Below are 10 films that contain nickel. For each, the work function and density of states near the Fermi level were calculated. The calculations used LDA in SIESTA. The structures used here come from an earlier relaxation with PBE.

```
crystal	crystal structure	film	work function (eV)	DOS within 0.2 eV of the Fermi level (states/eV per atom)
NiCuIrRu(110)	Pmm2	8.7 Å	5.4	1.162
FeNiPt(11-20)	P3m1	5.3 Å	4.7	1.157
FeNi3(111)	Cu3Au type	6.1 Å	5.1	1.025
HfCoNiSi2(100)	I-4m2	5.6 Å	4.6	0.966
TaAl2Ni(100)	I-4m2	5.7 Å	4.2	0.742
Ni2B(101)	I4/mcm	8.1 Å	4.9	0.634
AlNi(110)	CsCl type	6.1 Å	4.8	0.542
NiPd2IrGe2(001)	P-4m2	19.3 Å	4.9	0.480
CoNiGe2(010)	Pmc2_1	11.9 Å	4.4	0.413
CoNiRuSi6(100)	Imm2	5.7 Å	4.9	0.399
```

The work function ranges from 4.2 eV for TaAl2Ni(100) to 5.4 eV for NiCuIrRu(110). The work function and the density of states near the Fermi level are not clearly related here.